Minimum direct gaps for a set of crystals that contain oxygen

PBEsol+D3(BJ) calculations in VASP give the minimum direct gaps of the 6 crystals that contain oxygen listed here. These calculations use structures previously relaxed with r2SCAN+D3(BJ). The mean atomic mass follows directly from each formula.

| crystal | mean atomic mass (u) | minimum direct gap (eV) |
|---|---|---|
| Cu2Bi2SeSO2 (P4mm) | 86 | 0.476 |
| H3Se2C4NO (P-1) | 22 | 0.690 |
| In2O3 (Cmc2_1) | 56 | 0.760 |
| H10C14SNO (P2_1/c) | 9 | 1.325 |
| H4C4NO (C2/c) | 8 | 2.603 |
| H9C12S2NO (P2_1/c) | 10 | 2.636 |

A larger minimum direct gap tends to go with a lower mean atomic mass. One exception is In2O3. Its minimum direct gap is larger than that of H3Se2C4NO, 0.760 eV against 0.690 eV, but its mean atomic mass is higher, 56 u against 22 u. H9C12S2NO has the largest minimum direct gap, 2.636 eV, and Cu2Bi2SeSO2 the smallest, 0.476 eV.